Gold-doped crystals: change in volume per atom, maximum atomic spin moment, substitution energy and distance to the site's neighbours

This table covers 6 gold-doped crystals. The columns give change in volume per atom, maximum atomic spin moment, substitution energy and distance to the site's neighbours, calculated with r2SCAN in the unnamed code.

| crystal | crystal structure | defect | change in volume (%) | max. spin moment of an atom (μB) | substitution energy (eV) | mean distance to neighbours (Å) |
|---|---|---|---|---|---|---|
| MgCdSiSnO6 | R3 | Au-doped, cell of 40 atoms | 3.519 | 0.5 | 8.30 | 2.32 |
| ZrO2 | P2_1/c | Au-doped, cell of 24 atoms | 0.381 | 0.4 | 12.87 | 2.22 |
| VPt3 | I4/mmm | Au-doped, cell of 32 atoms | 0.485 | 1.4 | 0.48 | 2.78 |
| MnNi | CsCl type | Au-doped, cell of 32 atoms | 2.269 | 3.9 | 0.71 | 2.63 |
| InNi3 | Cu3Au type | Au-doped, cell of 32 atoms | 1.857 | 0.4 | 0.07 | 2.70 |
| MnNiHO3 | Cmc2_1 | Au-doped, cell of 24 atoms | 2.854 | 3.4 | 5.07 | 2.15 |

A larger distance to the site's neighbours mostly goes with a lower substitution energy. Compare Au-doped MgCdSiSnO6 and Au-doped MnNiHO3. For Au-doped MgCdSiSnO6, the distance to the site's neighbours is 2.32 Å, for Au-doped MnNiHO3 it is 2.15 Å. So the distance to the site's neighbours of Au-doped MgCdSiSnO6 is larger. But the substitution energy of Au-doped MgCdSiSnO6, 8.30 eV, is higher than that of Au-doped MnNiHO3, 5.07 eV. Of the crystals in the table, 3 contain oxygen. Mean distance to the site's neighbours of this group: 2.23 Å. Mean distance to the site's neighbours of the others: 2.70 Å. Au-doped VPt3 has the largest distance to the site's neighbours in the table, 2.78 Å. The smallest distance to the site's neighbours belongs to Au-doped MnNiHO3, with 2.15 Å. Conditions: neutral defects, with atoms exchanged with the pure elements.